Films with (001) faces: ionisation energy and minimum direct gap

Here we have calculated the ionisation energy and minimum direct gap for 10 films with (001) faces, using optB88-vdW as the method and SIESTA as the program, and collected the results in a table.

```
crystal          crystal structure                     film  ionisation energy (eV)  minimum direct gap (eV)
Rb3B3H8F4(001)                   –   10 Å, F at the surface                   6.526                      5.9
RbHgSe(001)                      –   7 Å, Rb at the surface                   2.879                      1.4
Sr2PdO3(001)                     –  13 Å, Sr at the surface                   2.717                      0.5
KH(001)                  rock salt                   22.4 Å                   3.814                      3.5
Ba2SrS3(001)                     –   9 Å, Ba at the surface                   3.211                      2.1
Rb3B3H8Cl4(001)                  –  10 Å, Cl at the surface                   3.628                      1.2
KHgSe(001)                       –    7 Å, K at the surface                   3.427                      1.3
SrCa2S3(001)                     –   9 Å, Ca at the surface                   4.854                      2.6
BaSrPdO3(001)                    –  13 Å, Ba at the surface                   2.070                      0.6
SrS(001)                         –   9 Å, Sr at the surface                   4.214                      2.5
```

As a rule of thumb for this table, a higher ionisation energy mostly comes with a larger minimum direct gap, even if not every pair of crystals follows it. An exception can be found in Rb3B3H8Cl4(001) and RbHgSe(001). With 3.628 eV, Rb3B3H8Cl4(001) has a higher ionisation energy than RbHgSe(001) with 2.879 eV, yet its minimum direct gap (1.2 eV) is smaller than the minimum direct gap of RbHgSe(001) (1.4 eV). Among the crystals listed, 3 contain hydrogen. Their minimum direct gap averages 3.5 eV, compared with 1.6 eV for the others.